**Computed lattice parameter c, mean nearest-neighbour distance and band gap for a set of crystals of space group Pc**

The following table collects lattice parameter c, mean nearest-neighbour distance and band gap for 12 crystals of space group Pc. These are calculated values, obtained with HSE06 using VASP.

| crystal | c (Å) | mean nearest-neighbour distance (Å) | band gap (eV) |
|---|---|---|---|
| InAgTeSe | 7.641 | 2.6764 | 0.7 |
| Ga2Cu2Te3S | 7.092 | 2.4585 | 1.0 |
| MgAs3P | 7.915 | 2.3943 | 0.7 |
| Li2AlGaTe4 | 7.431 | 2.6568 | 2.6 |
| CdCu2SnSe2S2 | 8.115 | 2.3969 | 1.0 |
| HfTiSe4 | 6.505 | 2.5542 | 0.9 |
| Na2AlGaTe4 | 7.374 | 2.7408 | 2.6 |
| AlGaCu2Te4 | 7.381 | 2.6064 | 1.5 |
| SnSeS | 6.640 | 2.4480 | 2.7 |
| SnPbTeSe | 7.484 | 2.9156 | 0.8 |
| AlGaAg2Te4 | 7.554 | 2.6752 | 1.5 |
| ZnSiSbAs | 7.040 | 2.4440 | 1.3 |

The mean nearest-neighbour distance and the band gap seem to vary independently of each other in this table. SnSeS and ZnSiSbAs have nearly the same mean nearest-neighbour distance (2.4480 Å and 2.4440 Å), but clearly different band gaps: 2.7 eV and 1.3 eV. Among the crystals in the table, SnPbTeSe has the largest mean nearest-neighbour distance (2.9156 Å), and MgAs3P has the smallest mean nearest-neighbour distance (2.3943 Å).